Table: band gaps of crystals of space group P-4m2

This table collects calculated band gaps for 9 crystals of space group P-4m2. The calculations used PBEsol and were carried out in Quantum ESPRESSO. Geometries come from a prior relaxation with PBE. The mean atomic mass is not a calculated result but follows directly from the formula.

```
crystal,band gap (eV),mean atomic mass (u)
Zr3HfO8,4.1,48.35
HfSiO4,2.2,45.10
NbAlO4,2.2,30.65
HfSnO4,1.7,60.20
HfGeO4,0.9,52.52
Ti2NiPtSi2,0.5,67.61
HfNbSn2O8,0.0,53.07
Ba3Sr3Pb2S2,0.0,115.34
BiSbO4,0.0,65.79
```

Ranked by band gap, the crystals largely fall in the reverse order in mean atomic mass, but the match is not exact. Ti2NiPtSi2 is an exception to this: its band gap is larger than that of HfNbSn2O8 (0.5 eV against 0.0 eV), yet its mean atomic mass is higher (67.61 u against 53.07 u). Moving down the group in HfSiO4 2.2 eV, HfGeO4 0.9 eV, HfSnO4 1.7 eV, the band gap does not follow a monotonic course.